**Table of band gap, electron affinity and ionisation energy for films with (110) faces**

Values of band gap, electron affinity and ionisation energy are given for 6 films with (110) faces. They were obtained from PBE+D3(BJ) calculations run in Quantum ESPRESSO. All calculations use structures previously relaxed with PBEsol.

```json
[
  {"crystal": "SrCaSbI(110)", "crystal structure": "P4/mmm", "film": "9.9 Å", "band gap (eV)": 0.45, "electron affinity (eV)": 3.047, "ionisation energy (eV)": 3.5},
  {"crystal": "CdSe(110)", "crystal structure": "zinc blende", "film": "8.6 Å", "band gap (eV)": 1.40, "electron affinity (eV)": 4.260, "ionisation energy (eV)": 5.7},
  {"crystal": "BaS(110)", "crystal structure": "rock salt", "film": "20.2 Å", "band gap (eV)": 1.68, "electron affinity (eV)": 2.143, "ionisation energy (eV)": 3.8},
  {"crystal": "RbH(110)", "crystal structure": "rock salt", "film": "10.5 Å", "band gap (eV)": 2.20, "electron affinity (eV)": 0.954, "ionisation energy (eV)": 3.2},
  {"crystal": "CsI(110)", "crystal structure": "rock salt", "film": "13.5 Å", "band gap (eV)": 3.51, "electron affinity (eV)": 1.602, "ionisation energy (eV)": 5.1},
  {"crystal": "RbCl(110)", "crystal structure": "CsCl type", "film": "13.7 Å", "band gap (eV)": 4.34, "electron affinity (eV)": 1.137, "ionisation energy (eV)": 5.5}
]
```

Crystals with a larger electron affinity tend to have a smaller band gap. The trend does not hold for CdSe(110) relative to SrCaSbI(110): electron affinity 4.260 eV against 3.047 eV, band gap 1.40 eV against 0.45 eV. The crystal with the larger electron affinity thus has the larger band gap. Extremes of band gap: maximum 4.34 eV (RbCl(110)), minimum 0.45 eV (SrCaSbI(110)).